Minimum direct gap, static permittivity and shear modulus of crystals of two elements

For 11 crystals of two elements we have calculated the minimum direct gap, static permittivity and shear modulus with PBE, using VASP, and the results are collected in the following table.

```
crystal    structure  minimum direct gap (eV)  static relative permittivity  shear modulus (GPa)
BSb      zinc blende                      2.4                         12.08                 83.8
Li3P        P6_3/mmc                      2.1                         11.80                 34.6
LiCl        wurtzite                      5.9                          4.78                  9.0
SiO2              C2                      5.6                          3.45                 21.0
CeO2        I4_1/amd                      1.7                         23.28                 21.9
RbCl       CsCl type                      4.9                          9.20                  8.5
SiO2          P3_221                      6.0                          4.58                 42.2
CeO2        fluorite                      1.9                         31.84                 70.6
BeSe     zinc blende                      4.2                          7.79                 53.3
AgBr       rock salt                      2.4                         16.70                  8.6
SnC7           P-43m                      1.5                          8.69                195.2
```

The minimum direct gap is largest for SiO2 (P3_221), where it reaches 6.0 eV, and smallest for SnC7, where it comes to 1.5 eV. On the whole, crystals with a higher static permittivity tend to have a smaller minimum direct gap, although the trend is not without exceptions. AgBr is one case that doesn't fit. Its static permittivity of 16.70 is higher than the 8.69 of SnC7. Its minimum direct gap of 2.4 eV is larger than the 1.5 eV of SnC7.